The following table holds the density of states near the Fermi level and mean nearest-neighbour distance of 14 films with (001) faces. The values come from calculations in GPAW 26.7.0 with PBEsol.

```
crystal        crystal structure                     film  DOS within 0.2 eV of the Fermi level (states/eV per atom)  mean nearest-neighbour distance (Å)
Ta3Mo2B5(001)                  –   8 Å, Mo at the surface                                                       0.54                                 2.05
HfC(001)                       –  14 Å, Hf at the surface                                                       0.13                                 2.26
Cr3Se4(001)                 C2/m                   11.2 Å                                                       0.43                                 2.44
Ni2Cu5(001)                 C2/m                   14.9 Å                                                       0.65                                 2.46
NiIrGe(001)               P4/nmm                    6.1 Å                                                       1.12                                 2.54
TiSi2(001)                  Fddd                    6.4 Å                                                       0.88                                 2.54
Ta3Si5Ge(001)                 C2                    6.6 Å                                                       0.81                                 2.61
ScIn2S3(001)                   –   8 Å, In at the surface                                                       0.92                                 2.61
Ir(001)                      fcc                    9.6 Å                                                       1.01                                 2.65
Ta(001)                      bcc                    9.8 Å                                                       0.83                                 2.77
Au(001)                      fcc                    8.3 Å                                                       0.32                                 2.88
ScBi(001)              rock salt                   14.9 Å                                                       0.18                                 2.93
AuSn2(001)                I4/mmm                   12.9 Å                                                       0.38                                 2.97
Li(001)                      fcc                   15.1 Å                                                       0.52                                 3.05
```

In this set, the mean nearest-neighbour distance does not follow the density of states near the Fermi level in any clear way. In the table, the density of states near the Fermi level of NiIrGe(001) (1.12 states/eV per atom) is the highest, and that of HfC(001) (0.13 states/eV per atom) the lowest.